Here are 12 crystals of space group Cm together with their volume per atom and Debye temperature. These values are calculated, not measured: the method is SevenNet-l3i5, and the program is SevenNet.

| crystal | volume per atom (Å³) | elastic Debye temperature (K) |
|---|---|---|
| AlGa2Cd3Bi3Te3 | 35.0 | 141.88 |
| MgCd2Cu2HgO6 | 14.5 | 228.71 |
| Ga4In2As5P | 25.1 | 274.94 |
| Ga2In2SbP3 | 25.7 | 285.66 |
| Ga2Co3Sn2 | 16.3 | 289.85 |
| AgSi2P3 | 19.4 | 328.91 |
| Hf6CoNi3Si6 | 15.3 | 343.29 |
| Hf5SN5O | 13.2 | 344.27 |
| TiW3Si5 | 14.1 | 373.49 |
| Al3In2CuO8 | 11.4 | 468.04 |
| Si5Ge2SnC4 | 14.6 | 482.91 |
| ScAlGaN3 | 12.3 | 587.75 |

As a rule, a larger volume per atom tends to come with a lower Debye temperature in this table, though not in every case. Compare AgSi2P3 and MgCd2Cu2HgO6. AgSi2P3 has the larger volume per atom, 19.4 Å³ against 14.5 Å³. But its Debye temperature, 328.91 K, is higher than the 228.71 K of MgCd2Cu2HgO6.